### Crystals of three elements: band gaps

I ran PW91+SOC calculations in GPAW on 6 crystals of three elements, and the table below collects their band gaps. The crystal structures were relaxed beforehand with r2SCAN. The column for mean atomic mass is derived from each formula, not computed.

```
crystal            mean atomic mass (u)  band gap (eV)
Hf3Cu4As2 (P-62m)                104.39          0.000
Hf3Cu4Ge2 (P-62m)                103.88          0.000
Hf3Ga2Cu4 (P-62m)                103.23          0.000
NaTaN2 (R-3m)                     57.99          1.216
NaSbN2 (R-3m)                     43.19          1.734
NaNbN2 (R-3m)                     35.98          1.015
```

The mean atomic mass and the band gap tend to move in opposite directions in this table. I note an exception in NaTaN2 and NaNbN2. The mean atomic mass is 57.99 u for NaTaN2 and 35.98 u for NaNbN2, and the band gap is 1.216 eV and 1.015 eV, so the band gap of NaTaN2 is larger.